This table contains 6 crystals of space group P-6m2 that contain selenium. Their lattice parameter a, effective hole mass and effective electron mass were not taken from experiment but calculated with LDA in GPAW. The mean atomic mass listed in the table follows from the formula of each crystal rather than from the computed results.

```
crystal  mean atomic mass (u)  a (Å)  hole mass (mₑ)  electron mass (mₑ)
WMoSe4                  99.28  3.246           0.891                 0.5
WSeS                    98.29  3.184           0.823                 0.5
Al2SeS                  41.25  3.608           0.465                 0.5
Al2TeSe                 65.13  3.866           0.295                 0.4
Ga2SeS                  62.62  3.643           0.270                 0.2
In2SeS                  85.17  3.886           0.149                 0.1
```

The effective hole mass and the lattice parameter a largely run in opposite directions: the larger the lattice parameter a, the smaller the effective hole mass in most cases. One deviation is found for WMoSe4 and WSeS. The lattice parameter a is 3.246 Å for WMoSe4 and 3.184 Å for WSeS, while the effective hole mass is 0.891 mₑ and 0.823 mₑ, so the effective hole mass of WMoSe4 is larger despite its larger lattice parameter a. The largest lattice parameter a in the table is found for In2SeS (3.886 Å), the smallest for WSeS (3.184 Å).